## Computed lattice parameter a and density of crystals of space group P4/nmm

For 14 crystals of space group P4/nmm, I calculated the lattice parameter a and density with r2SCAN+D3(BJ) in the unnamed plane-wave code, and the results are in the table below. As for the mean atomic mass, that is taken from the formula rather than calculated.

```
crystal   a (Å)  density (g/cm³)  mean atomic mass (u)
HfCd     3.0308            11.54                145.45
BaCdPF   4.3248             5.63                 74.93
KLiSe    4.4525             2.93                 41.67
ScBiS2O  3.7774             5.58                 66.81
TiNbSe   3.3449             6.65                 73.25
BiBrO    3.9179             8.04                101.63
TiCu     3.0777             6.71                 55.71
V2Se     3.1272             6.48                 60.29
ZrSO     3.5871             5.66                 46.43
CaGaN    3.5371             4.40                 41.27
CaGaC    3.6199             3.91                 40.60
YBiS2O   3.9004             5.92                 75.60
LaTe2    4.5461             6.88                131.37
SnO      3.7951             6.49                 67.35
```

I can't see any clear relation between the lattice parameter a and the density in this table. Of all the crystals here, LaTe2 has the largest lattice parameter a (4.5461 Å) and HfCd the smallest (3.0308 Å). Take HfCd and TiCu. Their lattice parameter a is almost equal (3.0308 Å against 3.0777 Å), while their density differs clearly (11.54 g/cm³ against 6.71 g/cm³).